This table collects calculated maximum atomic spin moment, work function and density of states near the Fermi level for 9 films that contain iron. All values come from r2SCAN calculations carried out in the unnamed code. Before these calculations, the structures were relaxed with PBEsol.

| crystal | crystal structure | film | max. spin moment of an atom (μB) | work function (eV) | DOS within 0.2 eV of the Fermi level (states/eV per atom) |
|---|---|---|---|---|---|
| Fe3CoNiPd(010) | Cm | 3.6 Å | 3.2 | 4.551 | 0.86 |
| FeCo2Pt(110) | Pmmm | 8.4 Å | 3.1 | 4.999 | 0.81 |
| FeCo(001) | Imma | 15.9 Å | 3.1 | 4.909 | 0.51 |
| FeNi(101) | – | 10 Å, Fe at the surface | 3.1 | 4.968 | 0.68 |
| Fe2Ni(100) | C2/m | 18.4 Å | 3.0 | 4.911 | 0.68 |
| Fe3Sn(0001) | P6_3/mmc | 4.3 Å | 2.9 | 4.569 | 0.80 |
| Fe2CoNiB2(110) | Fmm2 | 7.1 Å | 2.8 | 4.399 | 0.55 |
| FeNiB(010) | Ima2 | 10.0 Å | 2.8 | 3.851 | 0.46 |
| FeSn(10-10) | P6/mmm | 12.0 Å | 2.6 | 4.277 | 0.62 |

The maximum atomic spin moment ranges from 2.6 μB for FeSn(10-10) to 3.2 μB for Fe3CoNiPd(010). On the whole, the work function is larger where the maximum atomic spin moment is larger. One exception is Fe3CoNiPd(010): its maximum atomic spin moment of 3.2 μB is larger than the 3.0 μB of Fe2Ni(100), but its work function, 4.551 eV, is smaller than that of Fe2Ni(100), 4.911 eV. Among the entries, 4 crystals contain cobalt. Their mean maximum atomic spin moment is 3.0 μB, while that of the others is 2.9 μB.